Change in volume per atom, substitution energy and distance to the site's neighbours of point defects in crystals that contain magnesium

Calculations with PET-MAD-S 1.6 in UPET 0.3.1 yielded the change in volume per atom, substitution energy and distance to the site's neighbours of 14 point defects in crystals that contain magnesium, which are listed below.

| crystal | crystal structure | defect | change in volume (%) | substitution energy (eV) | mean distance to neighbours (Å) |
|---|---|---|---|---|---|
| MgZn2 | P6_3/mmc | Sc-doped, cell of 36 atoms | 0.45 | -0.997 | 3.031 |
| CaMg2 | P6_3/mmc | La-doped, cell of 36 atoms | -0.41 | -0.237 | 3.674 |
| MgNi2Sb | Heusler | Ge-doped, cell of 32 atoms | -1.53 | -0.212 | 2.530 |
| Mg3Sb2 | P-3m1 | Li-doped, cell of 30 atoms | -0.61 | -0.110 | 3.003 |
| MgAl3 | Cmmm | Zn-doped, cell of 32 atoms | -0.29 | 0.026 | 2.890 |
| Mg2CdAsP | P3m1 | In-doped, cell of 30 atoms | 0.54 | 0.233 | 2.631 |
| MgSc | CsCl type | Li-doped, cell of 32 atoms | -0.46 | 0.463 | 3.087 |
| Li3Mg2 | P3m1 | Cu-doped, cell of 40 atoms | -2.64 | 0.630 | 2.965 |
| CaMg7Si4 | P-43m | Al-doped, cell of 24 atoms | -1.50 | 0.820 | 2.664 |
| MgAgSb | half-Heusler | Si-doped, cell of 24 atoms | -2.44 | 0.845 | 2.622 |
| Mg2Pb | antifluorite | Cu-doped, cell of 24 atoms | -1.93 | 1.118 | 2.901 |
| Mg3Bi2 | P-3m1 | Ag-doped, cell of 30 atoms | -0.26 | 1.315 | 3.198 |
| MgHf2IN3 | P4/mmm | Cu-doped, cell of 28 atoms | 0.27 | 2.824 | 2.280 |
| MgZnO2 | Cm | Cd-doped, cell of 24 atoms | 2.72 | 3.565 | 2.161 |

Among the crystals considered, Cd-doped MgZnO2 has the largest change in volume per atom (2.72 %) and Cu-doped Li3Mg2 the smallest (-2.64 %). In the present data, the distance to the site's neighbours gives no reliable indication of the change in volume per atom. Comparable values of the distance to the site's neighbours (2.631 Å for In-doped Mg2CdAsP, 2.622 Å for Si-doped MgAgSb) are accompanied by distinctly different values of the change in volume per atom (0.54 % and -2.44 %). Each defect is taken to be neutral, and the energies refer to atoms added or removed by exchange with the pure elements.